Computed electron affinity, band gap and ionisation energy for films with (110) faces

The values in the table below are the electron affinity, band gap and ionisation energy of 9 films with (110) faces, calculated with rSCAN using GPAW. The geometries come from an earlier relaxation with PBEsol, not from these calculations.

```
crystal       crystal structure             film  electron affinity (eV)  band gap (eV)  ionisation energy (eV)
SiGe(110)           zinc blende  7.8 Å, H-capped                   3.300          1.470                    4.77
ZnSnAs2(110)              I-42d            4.1 Å                   4.283          1.087                    5.37
Ge(110)                 diamond  6.0 Å, H-capped                   3.351          1.447                    4.80
GaCuSe2(110)              I-42d            4.0 Å                   3.684          2.108                    5.79
LiH(110)              rock salt            4.2 Å                   1.244          2.977                    4.22
GaP(110)            zinc blende            5.8 Å                   5.092          0.609                    5.70
LiCl(110)             rock salt           16.1 Å                   1.213          5.844                    7.06
Na2Te(110)         antifluorite           10.2 Å                   2.374          2.555                    4.93
AlP(110)            zinc blende            9.7 Å                   4.754          1.296                    6.05
```

GaP(110) comes out with the largest electron affinity in the table (5.092 eV), and LiCl(110) with the smallest electron affinity (1.213 eV). The electron affinity tends to move opposite to the band gap, in the sense that crystals whose band gap is larger mostly have a smaller electron affinity. GaCuSe2(110) and SiGe(110) go against the trend. With a band gap of 2.108 eV, GaCuSe2(110) lies above SiGe(110) at 1.470 eV, while its electron affinity is larger, at 3.684 eV against 3.300 eV.